Films with (11-20) faces: electron affinity and minimum direct gap

Each row is one of 10 films with (11-20) faces. The columns give the electron affinity and minimum direct gap. These are calculated values (revPBE, SIESTA). The crystal structures were relaxed beforehand with another method, PBEsol.

```
crystal          crystal structure             film  electron affinity (eV)  minimum direct gap (eV)
Si5Sn(11-20)                  P3m1  4.0 Å, H-capped                     2.8                      2.2
ZrZnO3(11-20)                  R3c           10.6 Å                     3.0                      3.4
Tl3AsSe3(11-20)                R3m            9.7 Å                     3.2                      1.2
B2PN(11-20)                   P3m1            5.8 Å                     4.2                      1.1
LuYO3(11-20)                  P3m1            7.2 Å                     0.9                      3.2
MgSnAs2(11-20)                 R3m            8.6 Å                     4.3                      0.7
VGaC2(11-20)                P6_3mc            6.6 Å                     3.5                      0.5
Hf2SN2(11-20)             P6_3/mmc            5.3 Å                     4.5                      1.6
Si2Ge3Sn(11-20)               P3m1  8.1 Å, H-capped                     3.1                      1.4
ZnHgTeSe(11-20)                R3m            4.3 Å                     3.3                      2.0
```

As a rule, a larger electron affinity comes with a smaller minimum direct gap. There may be exceptions. Not all crystals follow it. Hf2SN2(11-20) has a larger electron affinity than VGaC2(11-20), 4.5 eV versus 3.5 eV. Its minimum direct gap, however, is larger: 1.6 eV versus 0.5 eV. Of all crystals in the table, ZrZnO3(11-20) has the largest minimum direct gap (3.4 eV). VGaC2(11-20) has the smallest minimum direct gap (0.5 eV).